### Crystals that contain selenium: minimum direct gaps

We compute the minimum direct gaps of 14 crystals that contain selenium with G0W0@PBEsol, using VASP 6.6.1, and collect the results in the table. Before these calculations, we relax the crystal structures with PBEsol. The mean atomic mass does not come from the calculations but follows from the formula.

```
crystal             mean atomic mass (u)  minimum direct gap (eV)
MgSe (zinc blende)                    52                     4.06
ZnSe (zinc blende)                    72                     2.32
MgZnSe2 (P3m1)                        62                     2.82
LiAsSe2 (Cc)                          60                     0.89
Zn3CdSe3S (R3m)                       72                     1.98
MgSe (rock salt)                      52                     3.88
OsSe2 (Pnnm)                         116                     0.58
SrZrSeO2 (P4/mmm)                     58                     3.41
Na3CaYSe4 (P-43m)                     57                     4.10
Zn2TeSe (P3m1)                        84                     1.29
Zn2TeSe (P-4m2)                       84                     1.75
ZnCdSe2 (P-4m2)                       84                     1.53
BaTiSe3 (P3m1)                        84                     1.36
Al2GaInSe6 (R3)                       71                     1.00
```

The minimum direct gap reaches its maximum for Na3CaYSe4 (4.10 eV) and its minimum for OsSe2 (0.58 eV). Crystals with a higher mean atomic mass mostly have a smaller minimum direct gap. An exception is Zn2TeSe (P-4m2), whose mean atomic mass of 84 u is higher than that of LiAsSe2 (60 u), while its minimum direct gap, 1.75 eV, is larger than that of LiAsSe2, 0.89 eV.